### Calculated Poisson's ratio, density and Debye temperature of crystals of space group Pmm2 that contain nickel

Listed here are Poisson's ratio, density and Debye temperature for 14 crystals of space group Pmm2 that contain nickel. They were obtained from calculations with MACE 0.3.16 at the MACE-MPA-0 level.

```
crystal     Poisson's ratio  density (g/cm³)  elastic Debye temperature (K)
Al4Ni2CuIr           0.3424             7.84                            409
TaCo8NiW2            0.2692            12.60                            480
MnFeCoNi5            0.2807             8.49                            500
Al4Ni2PtIr           0.3765             9.66                            331
CrFeNiPt             0.2801            11.67                            386
Co6NiRu              0.2998             9.41                            477
FeCo2Ni4Au           0.3016            10.44                            416
Fe2CoNi              0.3419             8.25                            390
FeCo2Ni4Ag           0.3021             8.96                            438
ZnFeCo2Ni4           0.3020             8.65                            457
FeNi2Rh              0.2956             9.41                            465
Ti2Al3Ni             0.2829             4.36                            526
CoNi6Pd              0.3213             9.31                            437
AlNiCuRh             0.3393             8.26                            382
```

A higher Debye temperature mostly goes with a lower Poisson's ratio in this set. The tendency does not hold for ZnFeCo2Ni4 compared with CrFeNiPt. With a higher Debye temperature (457 K, against 386 K for CrFeNiPt), ZnFeCo2Ni4 has a higher Poisson's ratio, 0.3020 against 0.2801. The highest Debye temperature in the table belongs to Ti2Al3Ni (526 K), the lowest to Al4Ni2PtIr (331 K).